**Calculated band gaps of crystals of two elements**

None of the numbers below were measured. The band gaps of these 12 crystals of two elements were calculated with PBE0 in VASP. Mean atomic masses need no calculations of this kind, since the formula fixes them.

| crystal | structure | mean atomic mass (u) | band gap (eV) |
|---|---|---|---|
| TiAl | WC type | 37.42 | 0.00 |
| ScAl3 | Cu3Au type | 31.48 | 0.00 |
| SiC | rock salt | 20.05 | 0.62 |
| TiSi | zinc blende | 37.98 | 1.25 |
| InP | zinc blende | 72.90 | 2.12 |
| BP | zinc blende | 20.89 | 2.74 |
| AgI | wurtzite | 117.39 | 3.18 |
| ZnS | zinc blende | 48.72 | 3.97 |
| BN | Fmm2 | 12.41 | 5.43 |
| RbBr | CsCl type | 82.69 | 5.98 |
| LiBr | rock salt | 43.42 | 6.91 |
| NaCl | I4/mmm | 29.22 | 7.18 |

There is no clear trend linking band gap and mean atomic mass among these crystals.